The table below collects the net spin moment per atom and band gap on the k-point mesh for 14 crystals of space group Amm2 that contain fluorine, computed with r2SCAN in VASP 6.6.1. Before any of these calculations, the crystal structures had been relaxed with PBE+U, which is another method. A gap below 0.1 eV counts as zero. Keep in mind that the mean atomic mass is not an output of the calculations, because the formula fixes it.

| crystal | net moment per atom (μB) | mean atomic mass (u) | gap on the k-point mesh (eV) |
|---|---|---|---|
| Na3TlNi4F12 | 0.00 | 36.8 | 3.0 |
| V6AgO15F | 0.00 | 29.2 | 0.3 |
| Co6OF11 | 0.06 | 32.1 | 0.6 |
| Na4FeCu3F12 | 0.20 | 28.3 | 0.0 |
| K4ZnFe3F12 | 0.20 | 30.9 | 0.0 |
| Cs3Cd2CoF9 | 0.20 | 56.9 | 1.8 |
| KCoF4 | 0.22 | 29.0 | 0.7 |
| V4Cr2O9F3 | 0.61 | 28.3 | 0.0 |
| V5MnO9F3 | 0.61 | 28.4 | 0.1 |
| V7FeO12F4 | 0.62 | 28.4 | 0.0 |
| V8Mn2O15F5 | 0.63 | 28.4 | 0.0 |
| V5FeO9F3 | 0.67 | 28.4 | 0.0 |
| Cr2O3F | 0.83 | 28.5 | 0.0 |
| Mn6O11F | 1.05 | 29.1 | 0.0 |

There's a trend here: go to a larger band gap on the k-point mesh and the net spin moment per atom tends to be smaller. One exception is V5MnO9F3 against Na4FeCu3F12: V5MnO9F3 has the larger band gap on the k-point mesh (0.1 eV against 0.0 eV), yet its net spin moment per atom is larger, 0.61 μB against 0.20 μB.